Here are the band gap and lattice parameter b of 7 crystals of space group P2_1/m that contain oxygen, as obtained from PBE calculations with CP2K 2026.2.

```
crystal,band gap (eV),b (Å)
ZrNbO4,0.000,3.59
GeSnO4,0.747,3.92
RbHO,2.959,4.26
HfGeO4,3.279,3.71
LaHO2,3.951,3.97
ZrSiO4,4.069,3.64
YHO2,4.240,3.67
```

ZrNbO4 sits at the low end with a band gap of 0.000 eV, and YHO2 at the high end with 4.240 eV. The band gap does not follow the lattice parameter b in any clear way across these crystals. Of these crystals, 3 contain hydrogen. Their mean band gap is 3.717 eV, while the others have a mean of 2.024 eV.